# Distance to the site's neighbours and change in volume per atom for a set of point defects in crystals that contain indium

The values of distance to the site's neighbours and change in volume per atom in this table are calculated, not measured. They come from PET-OMat-S+D3(BJ) runs in UPET for 9 point defects in crystals that contain indium.

```
crystal     crystal structure                                                              defect  mean distance to neighbours (Å)  change in volume (%)
InBP2                   P-4m2                                          Zn-doped, cell of 32 atoms                             2.40                  3.17
AlGa6InN8                  Pm                                                             12.5% C                             1.99                  1.88
Al2InAs3                 P3m1  Sn-doped, −1% biaxial strain in the (0001) plane, cell of 24 atoms                             2.64                  1.30
In4Se3S                  P3m1                                          Cl-doped, cell of 32 atoms                             2.73                  1.08
AlInP2                    R3m                  7.14% Ge, −2.4% biaxial strain in the (0001) plane                             2.50                  0.95
AlGaInN3                 Imm2                                          Cd-doped, cell of 30 atoms                             2.22                  0.40
Ga2In2Se3S               P3m1                                                            16.7% As                             2.41                 −0.50
Al3InO6                    R3                                          Mg-doped, cell of 40 atoms                             2.12                 −0.82
In2SeS                 Pmn2_1                                                             12.5% N                             2.14                 −1.10
```

The change in volume per atom ranges from −1.10 % for In2SeS with 12.5% N to 3.17 % for Zn-doped InBP2. Knowing the change in volume per atom of a crystal in this table says little about its distance to the site's neighbours. The 3 crystals that contain sulfur have a mean change in volume per atom of −0.17 %. The others have a mean of 1.15 %.